We calculated the mean nearest-neighbour distance and density for 11 crystals of space group P-4m2 and collected the results in the table below. The method was PBEsol, and the program was the unnamed code. We did not calculate the mean atomic mass. It came straight from the formula of each crystal.

```
crystal     mean nearest-neighbour distance (Å)  mean atomic mass (u)  density (g/cm³)
Al2O3                                      1.94                 20.39              3.3
TiSiC2                                     1.94                 24.99              3.6
ZrTiS4                                     2.47                 44.56              3.9
SiGeSn2                                    2.61                 84.53              5.1
ZnPbS2                                     2.47                 84.17              5.4
Ga2O3                                      2.02                 37.49              5.5
GaAgSe2                                    2.48                 83.88              5.7
In2O3                                      2.19                 55.53              6.6
LiLa2NiSb4                                 2.89                103.81              7.2
MnCo4Ni3                                   2.44                 58.34              9.2
Hf2AgSb3                                   2.89                138.36             10.4
```

- The density was highest for Hf2AgSb3 at 10.4 g/cm³ and lowest for Al2O3 at 3.3 g/cm³.
- When we sorted the crystals by mean atomic mass, the density mostly rose along with it: where the mean atomic mass was higher, the density was usually higher too.
- The trend did not hold for every pair. SiGeSn2 had the higher mean atomic mass (84.53 u against 55.53 u), yet its density (5.1 g/cm³) was lower than that of In2O3 (6.6 g/cm³).
- We found that SiGeSn2 had both the heavier atoms and the lower density. The extra room its atoms took up accounted for this: the volume per atom was 27.75 Å³, compared with 14.06 Å³ for In2O3. Dividing mean atomic mass by volume per atom gives density, so the volume difference decided the result.
- We then looked at a series in which one element moved down its group while the rest stayed the same: Al2O3 3.3 g/cm³, Ga2O3 5.5 g/cm³, In2O3 6.6 g/cm³. Here the density rose each time.